The table below lists the density and mean nearest-neighbour distance of 8 crystals that contain titanium, as calculated with TPSS in VASP 6.6.1.

| crystal | density (g/cm³) | mean nearest-neighbour distance (Å) |
|---|---|---|
| Hf2TiPb3O9 (Pm) | 9.43 | 2.069 |
| TiMoN2 (P-3m1) | 7.22 | 2.145 |
| Sr2TiNbO6 (P4/mmm) | 5.37 | 2.158 |
| ZrTiPb2O6 (Fm-3m) | 8.08 | 2.161 |
| Ti3RuOs2 (P-3m1) | 11.91 | 2.660 |
| Ti2NbGe6 (C222) | 7.23 | 2.666 |
| TiPt (CsCl type) | 12.81 | 2.735 |
| Ti3Zn (Cu3Au type) | 5.55 | 2.807 |

Of the crystals listed, TiPt has the highest density, 12.81 g/cm³, and Sr2TiNbO6 has the lowest density, 5.37 g/cm³. When the density is compared with the mean nearest-neighbour distance across the table, no systematic trend emerges.